## Calculated volume per atom and density of crystals that contain sodium

Here you find 15 crystals that contain sodium with their volume per atom and density, each calculated with PBE in VASP.

```
crystal,structure,volume per atom (Å³),density (g/cm³)
RbNa,P6/mmm,81.58,1.10
NaTmI4,P6/mmm,45.86,4.22
Na2Y,I4/mcm,37.91,1.97
RbNaAs,P6_3mc,32.35,3.14
Na2Se,antifluorite,26.86,2.58
NaTbC,P-6m2,25.02,4.29
Na2PS,P6/mmm,22.79,1.99
NaIr2,P4_2/nmc,21.44,10.52
NaAl2,P6/mmm,21.31,2.00
Na2Os,P6/mmm,19.11,6.84
Na2H3,P4/mmm,17.74,0.92
NaPdC,P4/mmm,16.46,4.76
Na2GeO2,Cmcm,15.80,3.17
Na2ZrO2,P-3m1,15.44,3.64
NaH3,C2/m,15.01,0.72
```

RbNa has the largest volume per atom in the table, 81.58 Å³, and NaH3 has the smallest, 15.01 Å³. Knowing the density of a crystal here tells you little about its volume per atom. Two numbers fix the density: the mean atomic mass and the volume per atom. Dividing the first (in u) by the second (in Å³) and multiplying by 1.6605 yields g/cm³.

Compared with measurements, PBE typically gives slightly larger volumes and therefore slightly lower densities.